**Selected crystals that contain niobium and their calculated mean nearest-neighbour distance and formation energy**

This table gives calculated values of the mean nearest-neighbour distance and formation energy for 15 crystals that contain niobium. The calculations used r2SCAN+rVV10 and were carried out in VASP.

| crystal | structure | mean nearest-neighbour distance (Å) | formation energy (eV/atom) |
|---|---|---|---|
| Nb3AlRhMo3 | Pmm2 | 2.591 | -0.170 |
| Zr2TaNbN4 | Pmm2 | 2.226 | -1.666 |
| NbPtSe4 | P2/m | 2.549 | -0.571 |
| NbMo2Te4Se2 | P3m1 | 2.683 | -0.521 |
| Nb2PdS6 | C2/m | 2.406 | -1.004 |
| NbMoS4 | C2/m | 2.422 | -1.159 |
| LaNbPb2O6 | Pmm2 | 2.082 | -2.465 |
| LaNbSiGeO8 | I-4m2 | 1.786 | -2.805 |
| Nb6SnPb | Pm-3 | 2.697 | -0.119 |
| HfNbCN | P3m1 | 2.231 | -1.304 |
| NbSnSe2S2 | P-3m1 | 2.586 | -0.759 |
| ZrNbGe2O8 | I-4m2 | 1.822 | -2.470 |
| Nb3Ag2TeS6 | Amm2 | 2.493 | -1.001 |
| NbSnS4 | P-6m2 | 2.543 | -0.730 |
| ZrTiNbN3 | P3m1 | 2.190 | -1.717 |

Among the crystals in the table, Nb6SnPb has the highest formation energy, at -0.119 eV/atom, and LaNbSiGeO8 has the lowest formation energy, at -2.805 eV/atom. The table shows a tendency for the mean nearest-neighbour distance to increase along with the formation energy, such that crystals with a higher formation energy mostly have a larger mean nearest-neighbour distance.

One deviation concerns Nb3AlRhMo3 and NbMo2Te4Se2. The formation energy is higher for Nb3AlRhMo3, at -0.170 eV/atom against -0.521 eV/atom, but the mean nearest-neighbour distance of Nb3AlRhMo3, 2.591 Å, is smaller than that of NbMo2Te4Se2, 2.683 Å. Among the crystals in the table, 3 contain oxygen. Their mean formation energy is -2.580 eV/atom, compared with -0.893 eV/atom for the remainder.